Minimum direct gaps of crystals of space group P3m1 from calculation

The following table gives the minimum direct gaps for 12 crystals of space group P3m1. These values come from SCAN calculations carried out in VASP. Structural relaxation had been carried out with PBE before the present calculations. The mean atomic mass follows from the formula alone and does not depend on the calculations.

| crystal | minimum direct gap (eV) | mean atomic mass (u) |
|---|---|---|
| Al2Ga3InN6 | 1.341 | 38.5 |
| Zn2Cd3HgSe6 | 0.432 | 95.2 |
| ScAlN2 | 3.585 | 25.0 |
| Zn2SeS | 1.861 | 60.4 |
| CuAuI2 | 0.404 | 128.6 |
| Y2Al5BN8 | 2.514 | 27.2 |
| ZnCdO2 | 0.328 | 52.4 |
| Zn2Cd3HgTe6 | 0.395 | 119.5 |
| SiGe | 0.679 | 50.4 |
| CuAuCl2 | 0.353 | 82.9 |
| GeSn2Te2Se | 0.415 | 107.4 |
| AlGaSbAs | 0.440 | 73.3 |

A larger minimum direct gap is, in most cases, accompanied by a lower mean atomic mass. The trend does not hold for Zn2Cd3HgSe6 and ZnCdO2. Although the minimum direct gap of Zn2Cd3HgSe6 is larger (0.432 eV compared with 0.328 eV), its mean atomic mass is higher, at 95.2 u against 52.4 u. The 3 crystals that contain nitrogen have a mean minimum direct gap of 2.480 eV, compared with 0.590 eV for the others. These calculations do not establish that every listed crystal can be made. Some are known only on paper.